# Densities of states near the Fermi level for crystals that contain hafnium

Calculated values (WC, SIESTA) of the densities of states near the Fermi level are listed for 12 crystals that contain hafnium. Structural relaxation was done separately, with PBEsol. The mean atomic mass follows directly from the formula and was not calculated.

```
crystal,DOS within 0.2 eV of the Fermi level (states/eV per atom),mean atomic mass (u)
Hf2GeSnC2 (Imm2),0.25,95.4
HfTiCr2N4 (P2/m),0.24,48.3
HfNb2C (P6_3/mmc),0.99,94.1
Hf3TiN4 (Pm-3m),0.36,79.9
HfTaN2 (P-6m2),0.45,96.9
Hf2TiC3 (Immm),0.15,73.5
HfNiSi2 (Pmn2_1),0.29,73.3
ZrHf2C3 (P-3m1),0.14,80.7
HfVO4 (Cmmm),0.55,48.9
HfTi3Si4 (Pmmm),0.55,54.3
HfTi3Si4 (Pm),0.29,54.3
Zr2HfN3 (P-3m1),0.29,67.2
```

Sorting by mean atomic mass gives no clear order in the density of states near the Fermi level. Hf2GeSnC2 and HfNb2C have nearly the same mean atomic mass (95.4 u and 94.1 u) but clearly different densities of states near the Fermi level: 0.25 states/eV per atom and 0.99 states/eV per atom. The density of states near the Fermi level is highest for HfNb2C (0.99 states/eV per atom) and lowest for ZrHf2C3 (0.14 states/eV per atom).